# Table of electron affinity and ionisation energy for films with (100) faces

The table below lists the electron affinity and ionisation energy of 8 films with (100) faces. I calculated all values with r2SCAN in GPAW 26.7.0. The geometries were fixed in advance by a relaxation with PBEsol, and these calculations used them as they were.

```
crystal,crystal structure,film,electron affinity (eV),ionisation energy (eV)
Si2GeC(100),Pmn2_1,10.1 Å,4.688,5.07
HfTiO4(100),I-4m2,3.9 Å,3.340,7.54
LiGaSeS(100),Pmn2_1,9.7 Å,3.634,6.04
GaIn2P3(100),I-4m2,6.1 Å,4.746,5.37
Si5C(100),I-4m2,"3.6 Å, H-capped",3.309,4.46
TiPtGe2(100),Pmn2_1,3.7 Å,4.259,4.29
WP(100),I4_1md,9.6 Å,4.950,5.03
Al2GaP3(100),I-4m2,3.9 Å,3.640,6.15
```

There is no clear tendency linking the ionisation energies and the electron affinities of these crystals.